# Maximum atomic spin moment and degree of spin polarisation near the Fermi level across crystals of space group P-6m2

The table below collects the maximum atomic spin moment and degree of spin polarisation near the Fermi level for 6 crystals of space group P-6m2, computed with LDA in PySCF. For the structures, we used ones already relaxed with PBEsol, a separate method from the one used here. Unlike the other columns, the mean atomic mass follows from the formula alone.

```
crystal	mean atomic mass (u)	max. spin moment of an atom (μB)	degree of spin polarisation (%)
HfCrN2	64.62	1.810	33.5
FeSbTe2S2	82.82	1.587	12.6
TbGaAs	101.19	6.424	75.0
TbCdAs	115.42	6.298	76.5
TbInAs	116.22	6.524	76.8
TbSnAs	117.52	6.520	77.5
```

Broadly, crystals with a higher degree of spin polarisation near the Fermi level also have a larger maximum atomic spin moment, though not every pair follows this. Not every pair fits. With 76.5 %, TbCdAs has a higher degree of spin polarisation near the Fermi level than TbGaAs (75.0 %), and still its maximum atomic spin moment of 6.298 μB is smaller than that of TbGaAs, 6.424 μB. Nothing in the table has a maximum atomic spin moment above that of TbInAs, 6.524 μB, or below that of FeSbTe2S2, 1.587 μB.